For 15 crystals that contain niobium, mean nearest-neighbour distance and density of states near the Fermi level were calculated with LDA, using SIESTA 5.4.2. The mean atomic mass is not a calculated result. It follows from the formula.

| crystal | structure | mean atomic mass (u) | mean nearest-neighbour distance (Å) | DOS within 0.2 eV of the Fermi level (states/eV per atom) |
|---|---|---|---|---|
| KYNb2O6 | I-42m | 40.98 | 2.10 | 0.37 |
| TiNbN2 | R3m | 42.20 | 1.97 | 0.54 |
| BaNaNb2O6 | P4/mmm | 44.21 | 2.16 | 0.17 |
| NbVS4 | Cmmm | 45.35 | 2.32 | 0.63 |
| Nb4SiCN2 | C2/m | 54.97 | 2.18 | 0.37 |
| HfNbCo4Si4 | Cmmm | 61.95 | 2.31 | 0.47 |
| NbNi3 | Pmmn | 67.25 | 2.48 | 0.63 |
| NbPtS4 | C2/m | 69.37 | 2.41 | 0.61 |
| NbSnPb2O6 | P4/mmm | 72.20 | 2.17 | 0.34 |
| NbSn2Se6 | C2/m | 89.35 | 2.64 | 0.29 |
| NbGe2Sb | R3m | 89.98 | 2.63 | 0.61 |
| NbMo | Imm2 | 94.43 | 2.72 | 0.59 |
| Nb2AgRu3 | R-3m | 99.48 | 2.68 | 1.56 |
| HfNbSi | P3m1 | 99.83 | 2.54 | 0.59 |
| NbRhIr2 | P4/mmm | 145.06 | 2.72 | 0.42 |

The mean nearest-neighbour distance and the mean atomic mass tend to rise together: a larger mean nearest-neighbour distance mostly comes with a higher mean atomic mass. NbVS4 does not fit this trend. Its mean nearest-neighbour distance is larger than that of NbSnPb2O6 (2.32 Å against 2.17 Å), yet its mean atomic mass is lower (45.35 u against 72.20 u). A further exception: NbSn2Se6 has a larger mean nearest-neighbour distance than HfNbSi, 2.64 Å against 2.54 Å, but its mean atomic mass is lower, 89.35 u against 99.83 u.